## Table of density of states near the Fermi level and net spin moment per atom for crystals of three elements

This table gives calculated density of states near the Fermi level and net spin moment per atom for 11 crystals of three elements. The method is WC, and the program is Quantum ESPRESSO. Before these calculations, all structures were relaxed with a different method, r2SCAN. Mean atomic masses are given by the formula of each crystal and are not results of the calculations.

| crystal | structure | DOS within 0.2 eV of the Fermi level (states/eV per atom) | net moment per atom (μB) | mean atomic mass (u) |
|---|---|---|---|---|
| Y2NiO4 | I4/mmm | 0.219 | 0.10 | 42.93 |
| In2NiO4 | I4/mmm | 0.254 | 0.09 | 50.33 |
| Cu2SiO4 | I-42m | 0.385 | 0.25 | 31.31 |
| SrRuO3 | cubic perovskite | 0.439 | 0.38 | 47.34 |
| HfTiCl6 | Fm-3m | 0.590 | 0.25 | 54.88 |
| HfTiBr6 | Fm-3m | 0.606 | 0.25 | 88.22 |
| NbVO4 | Cmmm | 0.658 | 0.33 | 34.64 |
| HfTiF6 | Fm-3m | 0.733 | 0.25 | 42.54 |
| KFe2As2 | I4/mmm | 0.780 | 0.48 | 60.13 |
| Fe4Co5Ni | P4/mmm | 0.885 | 2.04 | 57.67 |
| FeCo2Pb | Heusler | 1.297 | 1.41 | 95.23 |

As a rule, though not without exceptions, a larger net spin moment per atom goes with a higher density of states near the Fermi level in this table. The tendency does not hold for SrRuO3 and HfTiF6. The net spin moment per atom of SrRuO3 is larger (0.38 μB against 0.25 μB), but its density of states near the Fermi level is lower (0.439 states/eV per atom against 0.733 states/eV per atom). The net spin moment per atom ranges from 0.09 μB for In2NiO4 to 2.04 μB for Fe4Co5Ni. The 3 crystals that contain iron have a mean net spin moment per atom of 1.31 μB, the others one of 0.24 μB.